**Table of maximum shift of a host atom, defect formation energy and outward shift of the neighbours for point defects in crystals that contain calcium**

For 13 point defects in crystals that contain calcium I computed maximum shift of a host atom, defect formation energy and outward shift of the neighbours at the PET-OMAD-S level in UPET. The table gives the values.

```
crystal    crystal structure                                                                   defect  max. shift of a host atom (Å)  defect formation energy (eV)  mean outward shift of neighbours (Å)
CaCuO2                P4/mmm                                             Cu vacancy, cell of 31 atoms                          0.139                         1.272                                 0.101
SrCaIr3O8                R3m                                             Ir vacancy, cell of 25 atoms                          0.345                         2.232                                 0.267
CaMg2               P6_3/mmc                       Ca-on-Mg antisite (12-fold site), cell of 36 atoms                          0.120                         0.833                                 0.085
CaZnBiF               P4/nmm                                      Ca-on-Zn antisite, cell of 32 atoms                          0.199                        −0.958                                 0.124
CaYPS                   Pmmm    Ca vacancy, −1.6% biaxial strain in the (100) plane, cell of 31 atoms                          0.061                         4.996                                 0.022
CaAlAs                  P3m1                                             Al vacancy, cell of 26 atoms                          0.659                         0.118                                −0.192
CaAl2InAs               P3m1                               Al vacancy (4-fold site), cell of 29 atoms                          0.588                        −0.389                                −0.382
CaAu2Ge2              I4/mmm                                      Ca-on-Au antisite, cell of 25 atoms                          0.246                        −0.280                                 0.231
CaIr2            cubic Laves                                      Ir-on-Ca antisite, cell of 24 atoms                          0.182                         3.883                                −0.079
CaRh2B2                 Fddd                                              B vacancy, cell of 29 atoms                          0.070                         1.563                                −0.035
CaZn2P2                 C2/m  Ca vacancy, +1.5% biaxial strain in the (10-10) plane, cell of 29 atoms                          0.079                         4.419                                 0.009
CsCaI2Br                Pmmm                                       I-on-Br antisite, cell of 30 atoms                          0.197                         0.735                                 0.112
SrCa3Mg8                P3m1                    Ca vacancy (next to 4 Ca and 12 Mg), cell of 35 atoms                          0.118                         1.582                                 0.000
```

On the whole, a higher defect formation energy goes with a smaller maximum shift of a host atom in this table. An exception is the Ir vacancy in SrCaIr3O8: its defect formation energy (2.232 eV) is higher than that of the Ca-on-Mg antisite in CaMg2 (0.833 eV), yet its maximum shift of a host atom (0.345 Å) is larger than that of the Ca-on-Mg antisite in CaMg2 (0.120 Å). Of all the crystals, the Ca vacancy in CaYPS has the highest defect formation energy, at 4.996 eV, and the Ca-on-Zn antisite in CaZnBiF has the lowest, at −0.958 eV. I treat the defects as neutral and give their energies for exchange of atoms with the pure elements.